### Formation energy, density and volume per atom of crystals of two elements

Here we compare formation energy, density and volume per atom for 8 crystals of two elements. The values come from calculations with PBEsol, run in VASP. One column is different. The mean atomic mass comes from the formula, not from the calculations.

```
crystal           formation energy (eV/atom)  density (g/cm³)  mean atomic mass (u)  volume per atom (Å³)
Ta7Co6 (R-3m)                        -0.2811            14.95                 124.6                13.847
NiAs (NiAs type)                     -0.3335             7.98                  66.8                13.905
Ta4C3 (R-3m)                         -0.6561            14.84                 108.5                12.150
LiO (rock salt)                      -0.9791             2.38                  11.5                 8.011
AlAu5 (R32)                          -0.1624            16.82                 168.6                16.646
Ag4Au (Ccce)                          0.2068            11.19                 125.7                18.649
AgMo (P4/nmm)                         0.4143            10.45                 101.9                16.194
Ga2Se3 (Cc)                          -0.5582             5.14                  75.3                24.326
```

Density spans from 2.38 g/cm³ for LiO to 16.82 g/cm³ for AlAu5. So AlAu5 has the highest density and LiO the lowest density. Look at density and mean atomic mass side by side. A higher density usually comes with a higher mean atomic mass. Take Ta7Co6 and Ag4Au. Ta7Co6 has the higher density, 14.95 g/cm³ against 11.19 g/cm³. But its mean atomic mass is lower, 124.6 u against 125.7 u. More room per atom explains the result. Ag4Au has a volume per atom of 18.649 Å³, while Ta7Co6 has 13.847 Å³. So Ag4Au is less dense, although its atoms are heavier. Density is mass over volume per atom.